## Calculated elastic constant C11, transverse speed of sound and band gap of crystals of three elements

For 8 crystals of three elements, the elastic constant C11, transverse speed of sound and band gap were calculated with PBE+D3(BJ) using Quantum ESPRESSO, and the results are given below.

```
crystal         structure  C11 (GPa)  transverse speed of sound (km/s)  band gap (eV)
Li2MgO2             P-3m1        248                              5.75            5.3
GaBP2                 R3m        209                              4.63            0.4
Ga2AsP              P-4m2        149                              3.16            1.1
Na2MgF4            I4/mmm        119                              3.47            5.9
RbCdBr3  cubic perovskite         52                              1.68            0.8
Ca2LiTl           Heusler         46                              2.21            0.0
Ca2LiIn           Heusler         46                              2.66            0.0
Cs2HgSe           Heusler         21                              1.17            1.7
```

Of all entries, Li2MgO2 has the highest elastic constant C11, 248 GPa, and Cs2HgSe the lowest, 21 GPa. In this table, elastic constant C11 and transverse speed of sound tend to rise together. The tendency does not hold for RbCdBr3 and Ca2LiIn. With 52 GPa against 46 GPa, RbCdBr3 leads in elastic constant C11, while its transverse speed of sound of 1.68 km/s is lower than the 2.66 km/s of Ca2LiIn.